### Table of formation energy, mean nearest-neighbour distance and density for crystals that contain selenium

For 11 crystals that contain selenium, the formation energy, mean nearest-neighbour distance and density were calculated with SCAN using VASP, and the results are collected below. Unlike the other columns, the mean atomic mass is not computed but simply read off from the formula.

| crystal | structure | mean atomic mass (u) | formation energy (eV/atom) | mean nearest-neighbour distance (Å) | density (g/cm³) |
|---|---|---|---|---|---|
| YSe | rock salt | 83.9 | −1.984 | 2.88 | 5.87 |
| Ca3PbSe4 | Pmmm | 80.4 | −1.845 | 2.97 | 4.96 |
| Sc2TeSe | R-3m | 74.1 | −1.506 | 2.77 | 5.39 |
| Mg3PbSe4 | Pm-3m | 74.5 | −1.099 | 2.85 | 5.35 |
| Ca3SnSe | Pm-3m | 63.6 | −1.066 | 2.95 | 3.27 |
| Hf3Nb2Se10 | I4/mmm | 100.7 | −0.738 | 2.78 | 7.48 |
| AlPSe4 | I-4 | 62.3 | −0.464 | 2.25 | 3.90 |
| Pb4Te3Se | P3m1 | 161.3 | −0.300 | 3.05 | 6.51 |
| OsSe2 | Pnnm | 116.1 | −0.206 | 2.45 | 10.61 |
| Ge2SeS | Pmm2 | 64.1 | −0.197 | 2.57 | 4.93 |
| WSe3 | P-42_1m | 105.2 | 0.022 | 2.29 | 4.57 |

The density mostly rises along with the mean atomic mass. WSe3 does not fit this tendency. Its mean atomic mass is higher than that of Sc2TeSe (105.2 u against 74.1 u), yet its density is lower (4.57 g/cm³ against 5.39 g/cm³). Compared with Sc2TeSe, WSe3 has heavier atoms, yet it is less dense. That is because each of its atoms has more space, 38.2 Å³ against 22.8 Å³. Density is mean atomic mass over volume per atom, and here the volume term wins. Looking at the density, Ca3SnSe is at the low end of the table with 3.27 g/cm³ and OsSe2 at the high end with 10.61 g/cm³.